# Calculated band gap and volume per atom for crystals of three elements

We now look at 14 crystals of three elements. Their band gap and volume per atom, as given below, come from PBE+D3(BJ) calculations carried out in CP2K. The mean atomic mass follows from the formula and does not depend on the calculations.

```
crystal   structure  band gap (eV)  mean atomic mass (u)  volume per atom (Å³)
GaIn3Sb4       Amm2            0.0                 112.7                  33.8
Mg2Zn3O5      I-4m2            1.3                  32.5                  12.2
BaHgO2         R-3m            2.3                  92.5                  24.7
GaInN2         P3m1            0.2                  53.1                  13.8
CuInS2        I-42d            0.0                  60.6                  21.2
CdSnO3          R-3            0.8                  55.8                  13.5
GaInS3          R-3            0.4                  56.1                  20.2
BiSI           Pnma            1.6                 122.6                  30.2
Zn3SO2         Imm2            0.5                  43.4                  14.3
Ga3As2N       I-4m2            0.0                  62.2                  18.8
LiBiO3         R-3c            0.5                  52.8                  12.3
AlAgSe2       I-42d            1.2                  73.2                  24.5
CuAg5Ge2         Pm            0.0                  93.5                  16.3
Ga2CdAs2       Cmmm            0.0                  80.3                  20.6
```

- Crystals with a larger volume per atom mostly have a higher mean atomic mass as well, although this is a tendency rather than a strict rule.
- Compare CuInS2 with CuAg5Ge2. Although the volume per atom of CuInS2 (21.2 Å³) is larger than that of CuAg5Ge2 (16.3 Å³), the mean atomic mass of CuInS2 (60.6 u) is lower than that of CuAg5Ge2 (93.5 u).
- A similar case involves Zn3SO2 and CdSnO3. Comparing the two, Zn3SO2 has the larger volume per atom at 14.3 Å³, whereas CdSnO3 has 13.5 Å³. Even so, the mean atomic mass of Zn3SO2 is lower than that of CdSnO3, 43.4 u against 55.8 u.
- Averaged over the 5 crystals that contain oxygen, the volume per atom is 15.4 Å³, compared with 22.2 Å³ for the remaining crystals.
- The largest volume per atom in the table belongs to GaIn3Sb4 (33.8 Å³). The smallest volume per atom belongs to Mg2Zn3O5 (12.2 Å³).